Results for crystals of four elements: density and minimum direct gap

The table lists the density and minimum direct gap of 6 crystals of four elements, which we calculate with PBEsol in GPAW 26.7.0.

| crystal | structure | density (g/cm³) | minimum direct gap (eV) |
|---|---|---|---|
| ZnCdH2F2 | Cmmm | 5.2 | 1.137 |
| SrCaTi2O6 | Imm2 | 4.6 | 2.303 |
| ScZn2Al3O8 | R-3m | 4.5 | 3.572 |
| CsTlGe2Cl6 | P4/mmm | 4.2 | 0.483 |
| SrScCuS3 | Cmcm | 4.2 | 1.053 |
| RbKBrF | Pmmm | 3.5 | 4.459 |

Of all entries, ZnCdH2F2 shows the highest density (5.2 g/cm³) and RbKBrF the lowest density (3.5 g/cm³). In this table, minimum direct gap and density show no clear relation.